### Calculated band gap and ionisation energy for films with (100) faces

The values in this table were calculated, not taken from elsewhere: band gap and ionisation energy for 10 films with (100) faces, from r2SCAN+rVV10 runs in VASP 6.6.1. I used structures that had been relaxed beforehand with r2SCAN.

| crystal | crystal structure | film | band gap (eV) | ionisation energy (eV) |
|---|---|---|---|---|
| SnPb2Se3(100) | I4/mmm | 8.6 Å | 1.06 | 4.7 |
| ThSeO(100) | P4/nmm | 6.0 Å | 2.36 | 4.9 |
| Ga2AsN(100) | Pmn2_1 | 7.1 Å | 1.55 | 5.5 |
| TlS(100) | I4/mcm | 3.8 Å | 1.37 | 5.7 |
| Cd2TeSe(100) | Pmn2_1 | 8.9 Å | 1.77 | 5.8 |
| AlInAsP(100) | Pmn2_1 | 4.1 Å | 2.19 | 5.8 |
| ZrO2(100) | P4_2/nmc | 3.6 Å | 4.03 | 6.4 |
| GaInS3(100) | C2/m | 8.0 Å | 1.95 | 7.1 |
| Al2O3(100) | C2/m | 22.9 Å | 5.16 | 7.1 |
| TiO2(100) | rutile | 9.2 Å | 2.79 | 8.0 |

The lowest ionisation energy belonged to SnPb2Se3(100) (4.7 eV) and the highest ionisation energy to TiO2(100) (8.0 eV). Crystals with a larger band gap mostly had a higher ionisation energy as well. One exception was ThSeO(100): its band gap was larger than that of Cd2TeSe(100) (2.36 eV against 1.77 eV), yet its ionisation energy was lower (4.9 eV against 5.8 eV). For the 3 crystals that contain selenium, the ionisation energy averaged 5.1 eV, compared with 6.5 eV for the remaining ones.